### Calculated values of lattice parameter a, minimum direct gap and density for crystals of space group Pmm2 that contain oxygen

For 6 crystals of space group Pmm2 that contain oxygen, the following table gives the lattice parameter a, minimum direct gap and density. These values come from calculations with MS2, carried out in VASP. The mean atomic mass given in the table is not a result of the calculations but follows directly from the chemical formula.

| crystal | a (Å) | minimum direct gap (eV) | density (g/cm³) | mean atomic mass (u) |
|---|---|---|---|---|
| Ba2ScTaO6 | 4.1014 | 1.77 | 7.0 | 59.66 |
| Ba2TaBiO6 | 4.0657 | 2.39 | 7.2 | 76.06 |
| Ba2LaTaO6 | 4.0572 | 3.62 | 6.4 | 69.05 |
| ScNbPb2O6 | 4.0332 | 2.33 | 7.8 | 64.83 |
| NbAlPb2O6 | 3.9301 | 1.83 | 8.5 | 63.03 |
| NbPb2BiO6 | 3.9202 | 1.69 | 8.0 | 81.23 |

The two ends of the table in lattice parameter a are Ba2ScTaO6, with 4.1014 Å, and NbPb2BiO6, with 3.9202 Å, the former having the largest lattice parameter a and the latter the smallest lattice parameter a. A general trend links the two properties, in that a larger lattice parameter a usually comes with a lower density. Compare Ba2ScTaO6 with Ba2LaTaO6: Ba2ScTaO6 has the larger lattice parameter a, 4.1014 Å against 4.0572 Å, while its density of 7.0 g/cm³ is higher than the 6.4 g/cm³ of Ba2LaTaO6. If we separate out the 3 crystals that contain lead, their mean lattice parameter a is 3.9612 Å, while the others average 4.0748 Å.